The table lists the maximum atomic spin moment and band gap of 9 crystals that contain chromium, calculated with PBE0 in VASP 6.6.1. All structures had been relaxed beforehand with r2SCAN. Mean atomic masses need no calculation of the kind above. They are read off the chemical formula.

| crystal | max. spin moment of an atom (μB) | band gap (eV) | mean atomic mass (u) |
|---|---|---|---|
| Na3CrI6 (P-31c) | 3.24 | 2.874 | 88.2 |
| Na3CrBr6 (P-31c) | 3.06 | 4.010 | 60.0 |
| Rb3Cr2Cl9 (P6_3/mmc) | 2.98 | 4.559 | 48.5 |
| Na3CrCl6 (P-31c) | 2.96 | 5.111 | 33.4 |
| CrAuO2 (R-3m) | 2.90 | 2.870 | 70.2 |
| Na2CrNiF7 (Imma) | 2.90 | 6.086 | 26.3 |
| CuCrO2 (R-3m) | 2.90 | 3.722 | 36.9 |
| CrPO4 (Cmcm) | 2.89 | 4.355 | 24.5 |
| Na3CrF6 (P-31c) | 2.85 | 6.857 | 23.5 |

The maximum atomic spin moment is largest for Na3CrI6, at 3.24 μB, and smallest for Na3CrF6, at 2.85 μB. The maximum atomic spin moment and the mean atomic mass tend to rise together: a larger maximum atomic spin moment usually comes with a higher mean atomic mass. The tendency does not hold for Rb3Cr2Cl9 and CrAuO2. Although Rb3Cr2Cl9 has a larger maximum atomic spin moment (2.98 μB against 2.90 μB), its mean atomic mass of 48.5 u is lower than the 70.2 u of CrAuO2. Down the group, the maximum atomic spin moment rises without a break: Na3CrF6 2.85 μB, Na3CrCl6 2.96 μB, Na3CrBr6 3.06 μB, Na3CrI6 3.24 μB.